Computed band gap, extinction coefficient at 589 nm and volume per atom of crystals that contain tellurium

This table covers 7 crystals that contain tellurium. Its columns show the band gap, extinction coefficient at 589 nm and volume per atom. Each value is the result of a calculation with WC, done in GPAW.

\begin{tabular}{lrrrr}
\hline
crystal & structure & band gap (eV) & extinction coefficient at 589 nm & volume per atom (Å³) \\
\hline
Ag4TeSe5 & I4/m & 0.0 & 3.9 & 21.0 \\
Ag4TeSe2S3 & C2/m & 0.0 & 3.3 & 19.5 \\
Ag4TeS5 & I4/m & 0.0 & 3.0 & 18.6 \\
Ga2TeSeS & Cc & 1.7 & 0.3 & 26.8 \\
AlGaTeSeS & Cc & 1.8 & 0.1 & 26.6 \\
TeO2 & P4\_12\_12 & 2.9 & 0.0 & 14.4 \\
Al2TeSeS & Cc & 2.4 & 0.0 & 26.3 \\
\hline
\end{tabular}

The 3 crystals that contain silver have a mean extinction coefficient at 589 nm of 3.4. The others average 0.1. As a rule, the band gap goes down as the extinction coefficient at 589 nm goes up. It is a tendency, not a law.